Volume per atom and density of crystals that contain praseodymium

The table lists the volume per atom and density of 17 crystals that contain praseodymium. All values were calculated with MACE-MPA-0 in MACE.

\begin{tabular}{lrrr}
\hline
crystal & structure & volume per atom (Å³) & density (g/cm³) \\
\hline
Pr3BePSe4 & P-43m & 28.04 & 5.12 \\
LiPrTl2 & R-3m & 26.51 & 8.72 \\
PrP & rock salt & 26.29 & 5.43 \\
PrMg3 & Fm-3m & 25.41 & 3.49 \\
PrMgCd2 & Heusler & 25.02 & 6.47 \\
PrCd3 & Fm-3m & 24.60 & 8.07 \\
PrYAl4 & F-43m & 21.20 & 4.41 \\
PrNi2Sb2 & I4/mmm & 20.62 & 8.08 \\
La3PrCl4O4 & I4mm & 19.43 & 5.44 \\
PrInPt4 & F-43m & 19.21 & 14.92 \\
PrCuO2 & R-3m & 17.93 & 5.47 \\
PrOs4P12 & Im-3 & 15.67 & 7.94 \\
Pr2CuO4 & I4/mmm & 14.25 & 6.81 \\
Pr2MgSnO6 & P4/mmm & 12.89 & 6.71 \\
Pr2TiAlO6 & R-3 & 11.62 & 6.47 \\
CePrH6 & P4/mmm & 10.07 & 5.92 \\
PrYH6 & P4/mmm & 9.54 & 5.13 \\
\hline
\end{tabular}

In this set, the volume per atom and the density seem to vary independently of each other. To get the density, divide the mean atomic mass by the volume per atom. In u and Å³, the factor 1.6605 converts the result to g/cm³. Keep in mind that some of these crystals have only been described on paper. The calculations do not tell us whether all of them can be made.